# Ionisation energy and electron affinity of single layers that contain sulfur: calculated values

Listed below are 8 single layers that contain sulfur with their ionisation energy and electron affinity, calculated in Quantum ESPRESSO 7.5 at the LDA level. The structures used here come from a prior relaxation with PBEsol.

| crystal | ionisation energy (eV) | electron affinity (eV) |
|---|---|---|
| PbS | 4.6 | 3.1 |
| SnS | 4.7 | 3.4 |
| InS | 6.6 | 4.8 |
| ZrHf2S6 | 6.5 | 5.5 |
| Ge2SeS | 4.6 | 3.6 |
| Pt3TeSe3S2 | 5.9 | 4.6 |
| Hf2TiS6 | 6.3 | 5.8 |
| GeS | 4.8 | 3.5 |

In the table, the electron affinity of Hf2TiS6 (5.8 eV) is the largest, and that of PbS (3.1 eV) the smallest. In most cases, a higher ionisation energy goes with a larger electron affinity. The tendency does not hold for InS compared with Hf2TiS6. Although the ionisation energy of InS is higher, at 6.6 eV against 6.3 eV, its electron affinity of 4.8 eV is smaller than the 5.8 eV of Hf2TiS6.